Calculated maximum atomic spin moment, density and mean nearest-neighbour distance of 7 crystals that contain nitrogen are given below. Method: r2SCAN. Program: VASP 6.6.1.

| crystal | structure | max. spin moment of an atom (μB) | density (g/cm³) | mean nearest-neighbour distance (Å) |
|---|---|---|---|---|
| CdCo3N | Pm-3m | 1.3 | 9.0 | 2.0719 |
| TbN | rock salt | 5.9 | 9.8 | 2.4498 |
| Ta2NbCr3N6 | P31m | 2.2 | 8.1 | 1.9370 |
| Ni4N | Pm-3m | 0.8 | 8.2 | 2.0013 |
| HfCrCN | Cm | 2.6 | 10.0 | 2.1689 |
| HfNbV2N4 | P4/mmm | 1.8 | 8.6 | 2.1578 |
| Hf3Ti3Cr2N8 | Immm | 2.9 | 9.0 | 2.1197 |

Mean nearest-neighbour distance ranges from 1.9370 Å for Ta2NbCr3N6 to 2.4498 Å for TbN. As a tendency, mean nearest-neighbour distance is larger in crystals whose density is higher. Compare CdCo3N and HfNbV2N4: density 9.0 g/cm³ against 8.6 g/cm³, mean nearest-neighbour distance 2.0719 Å against 2.1578 Å. Here the higher density comes with a mean nearest-neighbour distance that is smaller.